Crystals of the Cu3Au type compared by Drude plasma energy and minimum optical phonon frequency

For 20 crystals of the Cu3Au type, the table gives the Drude plasma energy and minimum optical phonon frequency as calculated with PBEsol in the unnamed plane-wave code.

```
crystal  Drude plasma energy (eV)  min. optical phonon at Γ (cm⁻¹)
Pt3Sn                         2.4                               91
LaIn3                         5.8                               74
AgMo3                         6.8                              159
Cu3Au                         7.2                              125
TiPt3                         2.6                              105
LaZn3                         4.4                              −43
TiNi3                         2.5                              206
Ni3Si                         1.8                              209
TiPd3                         2.6                              144
CuAg3                         8.5                              116
Cu3Pd                         7.0                              153
ScPt3                         4.9                              126
TaPt3                         4.4                              104
HfIr3                         6.1                              135
Ni3Ge                         1.8                              171
LiAl3                         8.7                              214
Nb3Ag                         6.3                              143
LuIn3                         6.6                               89
TiAl3                         6.0                              263
NbW3                          7.7                              103
```

We see no clear link between the minimum optical phonon frequency and the Drude plasma energy here. If we take the 3 crystals that contain nickel, their Drude plasma energy averages 2.0 eV. The rest average 5.8 eV. Read the negative entries in the table as imaginary frequencies. Wherever one appears, the structure is unstable as given.